**Crystals that contain sulfur: band gap, effective hole mass and effective electron mass**

The table lists band gap, effective hole mass and effective electron mass for 10 crystals that contain sulfur, calculated with PBEsol in GPAW. These calculations start from structures that had already been relaxed with PBE+D3(BJ). Unlike the other columns, the mean atomic mass comes from the formula and was not calculated.

```
crystal    structure  band gap (eV)  mean atomic mass (u)  hole mass (mₑ)  electron mass (mₑ)
Bi2Te2S          R3m            0.5                 141.0            0.15               0.132
Mo2TeSe2S       P3m1            0.3                  84.9            1.01               0.568
Ga3InSe3S       P3m1            0.6                  74.1            0.21               0.110
PtSnS4          P2/m            0.6                  73.7            0.46               0.470
MoSeS          P-6m2            0.6                  69.0            0.77               0.633
Sn3SeS5         P3m1            0.7                  66.2            0.54               0.353
WMo3SeS7        P3m1            0.5                  64.6            0.94               0.655
GaInS2         P-6m2            0.9                  62.2            0.33               0.153
Mo2SeS3         P3m1            0.6                  61.2            0.78               0.556
AlGaSeS         P3m1            1.1                  51.9            0.39               0.519
```

In most pairs, the crystal with the larger effective electron mass also has the larger effective hole mass. AlGaSeS and Sn3SeS5 go against this. The effective electron mass is 0.519 mₑ for AlGaSeS and 0.353 mₑ for Sn3SeS5, while the effective hole mass is 0.39 mₑ for AlGaSeS and 0.54 mₑ for Sn3SeS5, so AlGaSeS has the smaller effective hole mass despite its larger effective electron mass. Averaged over the 4 crystals that contain molybdenum, the effective electron mass is 0.603 mₑ, against 0.289 mₑ for the rest. For the effective electron mass, the two ends of the table are Ga3InSe3S at 0.110 mₑ and WMo3SeS7 at 0.655 mₑ.